## Films with (110) faces: band gap and electron affinity

Each row gives one of 6 films with (110) faces. The columns hold the band gap and electron affinity, as calculated with r2SCAN+rVV10 in VASP 6.6.1. The crystal structures had been relaxed with PBEsol before these calculations.

```
crystal        crystal structure                    film  band gap (eV)  electron affinity (eV)
RbH(110)               rock salt                  12.6 Å          2.773                    0.55
SiGe(110)            zinc blende         3.9 Å, H-capped          2.416                    2.73
PbTe(110)              rock salt                   9.1 Å          1.059                    3.82
InSb(110)                      –  9 Å, Sb at the surface          0.938                    3.82
Sn4PbSe5(110)             I4/mmm                  12.0 Å          0.605                    3.52
Hg2TeSe(110)              Pmc2_1                  11.6 Å          0.572                    4.68
```

- Where the band gap is larger, the electron affinity is mostly smaller.
- PbTe(110) has a larger band gap than Sn4PbSe5(110), at 1.059 eV against 0.605 eV. Yet its electron affinity is larger, at 3.82 eV against 3.52 eV.
- RbH(110) has the largest band gap in the table, at 2.773 eV. Hg2TeSe(110) has the smallest, at 0.572 eV.